**Computed volume per atom and effective electron mass of selected crystals that contain gold**

Calculations were carried out with VASP at the r2SCAN level for 9 crystals that contain gold. The volume per atom and effective electron mass obtained are listed below. The column for the mean atomic mass is given by the formula and does not depend on the calculations.

| crystal | structure | volume per atom (Å³) | electron mass (mₑ) | mean atomic mass (u) |
|---|---|---|---|---|
| YCu3Au2O6 | C2/m | 14.965 | 1.267 | 64 |
| Ba2AuN | R3m | 28.073 | 0.444 | 121 |
| LiAuBr2 | R-3m | 22.657 | 0.281 | 91 |
| CsAuC2N2 | R-3 | 28.551 | 0.753 | 64 |
| RbAuCl3 | C2/m | 29.663 | 0.347 | 78 |
| YAuO2 | P6_3/mmc | 16.511 | 0.469 | 79 |
| La3Au3As4 | I-43d | 23.735 | 0.196 | 131 |
| Ga2CuAuS4 | I-4 | 19.824 | 0.129 | 66 |
| NaAuH2S2 | Pm | 17.442 | 0.265 | 48 |

From the values obtained, no clear connection between the mean atomic mass and the effective electron mass is found.